Below are the maximum atomic spin moment and gap between filled and empty levels of 10 point defects in crystals that contain nitrogen. All values were calculated at the r2SCAN level with GPAW 26.7.0.

| crystal | crystal structure | defect | max. spin moment of an atom (μB) | gap between filled and empty levels (eV) |
|---|---|---|---|---|
| AlN | wurtzite | 6.25% C | 0.197 | 0.911 |
| MgTiN2 | Pnma | 25% V | 0.773 | 0.000 |
| LaTiNO2 | I2_12_12_1 | 25% Cl | 0.412 | 0.000 |
| SrMg2N2 | P4mm | 25% Cu | 0.367 | 0.320 |
| Na3BN2 | P2_1/c | B interstitial, cell of 25 atoms | 0.090 | 0.921 |
| NaSi2N3 | Cmc2_1 | N vacancy (5-fold site), cell of 35 atoms | 0.187 | 1.269 |
| AlBN2 | P-4m2 | Pb-doped, cell of 32 atoms | 0.119 | 0.594 |
| SiN2 | Pa-3 | As-doped, cell of 24 atoms | 0.208 | 0.000 |
| YInN2 | Cmmm | 6.25% C | 0.169 | 0.194 |
| Si5GeN8 | R-3m | C-doped, cell of 28 atoms | 0.221 | 0.000 |

The maximum atomic spin moment ranges from 0.090 μB for the B interstitial in Na3BN2 to 0.773 μB for MgTiN2 with 25% V. Crystals with a larger maximum atomic spin moment tend to have a smaller gap between filled and empty levels, although the trend is not strict. This does not hold for AlN with 6.25% C and YInN2 with 6.25% C. Although the maximum atomic spin moment of AlN with 6.25% C is larger (0.197 μB compared with 0.169 μB), its gap between filled and empty levels is larger (0.911 eV compared with 0.194 eV).